# Calculated minimum direct gaps of crystals that contain zinc

Calculations with PBE0@PBE in GPAW gave the minimum direct gaps of the 10 crystals that contain zinc in this table. The geometries come from an earlier relaxation with another method, PBE. Unlike the other columns, the mean atomic mass comes from the formula, not from the calculations.

\begin{tabular}{lrr}
\hline
crystal & minimum direct gap (eV) & mean atomic mass (u) \\
\hline
Zn3CdTeSe3 (Pmm2) & 2.3 & 84 \\
Zn3Te2S (Cm) & 2.1 & 81 \\
Zn3HgSeS3 (P3m1) & 1.7 & 71 \\
ZnCd2S3 (P3m1) & 2.8 & 64 \\
ZnAg2SnO4 (C2/m) & 2.6 & 58 \\
ZnWO4 (P2/c) & 5.4 & 52 \\
MgZn3Cd3O7 (Cm) & 2.4 & 48 \\
ZnF2 (rutile) & 6.9 & 34 \\
MgZnF4 (Cmmm) & 8.3 & 28 \\
ZnBe3O4 (Amm2) & 6.3 & 20 \\
\hline
\end{tabular}

The minimum direct gap ranges from 1.7 eV for Zn3HgSeS3 to 8.3 eV for MgZnF4. As a tendency, the minimum direct gap is smaller where the mean atomic mass is higher. Compare Zn3CdTeSe3 and Zn3HgSeS3: Zn3CdTeSe3 has the higher mean atomic mass (84 u, 71 u), but the larger minimum direct gap (2.3 eV, 1.7 eV). Likewise, ZnCd2S3 has a higher mean atomic mass than MgZn3Cd3O7, 64 u compared with 48 u, and still its minimum direct gap is larger, 2.8 eV compared with 2.4 eV.